### Poisson's ratio, longitudinal speed of sound, Debye temperature and Fermi velocity for a set of crystals that contain lanthanum

The Poisson's ratio, longitudinal speed of sound, Debye temperature and Fermi velocity listed here for 13 crystals that contain lanthanum are calculated values (PBEsol, GPAW 26.7.0).

| crystal | Poisson's ratio | longitudinal speed of sound (km/s) | elastic Debye temperature (K) | mean Fermi velocity (×10⁵ m/s) |
|---|---|---|---|---|
| LaGa3 (Cu3Au type) | 0.2531 | 4.24 | 291 | 5.841 |
| LaIn3 (Cu3Au type) | 0.2641 | 3.68 | 233 | 4.615 |
| LaSb (rock salt) | 0.2704 | 3.93 | 226 | 5.153 |
| LaBi (rock salt) | 0.2739 | 3.34 | 188 | 5.278 |
| LaSn3 (Cu3Au type) | 0.2799 | 3.73 | 230 | 6.297 |
| LaO (rock salt) | 0.2858 | 5.50 | 392 | 7.155 |
| LaH2 (fluorite) | 0.2877 | 4.56 | 338 | 5.123 |
| LaSe (rock salt) | 0.3076 | 4.33 | 253 | 6.881 |
| LaPd3 (Cu3Au type) | 0.3179 | 4.36 | 287 | 7.358 |
| LiLaAg2 (P4/mmm) | 0.3334 | 3.28 | 194 | 5.248 |
| LaCu (CsCl type) | 0.3600 | 3.42 | 188 | 4.628 |
| LaAu (CsCl type) | 0.3884 | 3.04 | 148 | 5.752 |
| LaTlHg2 (Heusler) | 0.3922 | 2.57 | 124 | 5.805 |

In this table, a higher longitudinal speed of sound usually comes with a higher Debye temperature. An exception: LaSb has a higher longitudinal speed of sound than LaIn3 (3.93 km/s against 3.68 km/s), yet its Debye temperature is lower (226 K against 233 K).